Using r2SCAN+D3(BJ) within VASP, we calculated the minimum direct gaps of 10 crystals that contain gallium. The results are collected in the table. All calculations were performed on structures previously relaxed at the PBE+D3(BJ) level. The mean atomic mass listed in the table is derived from the composition rather than from the calculations.

```
crystal	mean atomic mass (u)	minimum direct gap (eV)
GaIn3Te2Se2 (P3m1)	103	0.394
GaSe (P6_3/mmc)	74	1.298
Ga3InTe2Se2 (P3m1)	92	0.282
GaTe (P6_3/mmc)	99	0.980
GaCuO2 (P6_3/mmc)	41	2.008
Ga3InSe3S (P3m1)	74	1.234
Al2GaBN4 (Pmm2)	24	2.874
GaInS2 (P3m1)	62	1.376
GaS (P6_3/mmc)	51	2.066
Mg3Ga2Cl2O5 (I4/mmm)	30	2.828
```

The largest minimum direct gap in the table, 2.874 eV, belongs to Al2GaBN4, and the smallest, 0.282 eV, to Ga3InTe2Se2. Crystals with a higher mean atomic mass tend to have a smaller minimum direct gap. A counterexample is given by GaIn3Te2Se2 and Ga3InTe2Se2. With a mean atomic mass of 103 u, GaIn3Te2Se2 exceeds Ga3InTe2Se2 (92 u) in this respect, but its minimum direct gap, 0.394 eV, is larger than the 0.282 eV found for Ga3InTe2Se2. Along GaS 2.066 eV, GaSe 1.298 eV, GaTe 0.980 eV, the minimum direct gap diminishes with each step down the group. Whether all of these crystals can actually be made is not determined by calculations of this type, and some exist only in theory.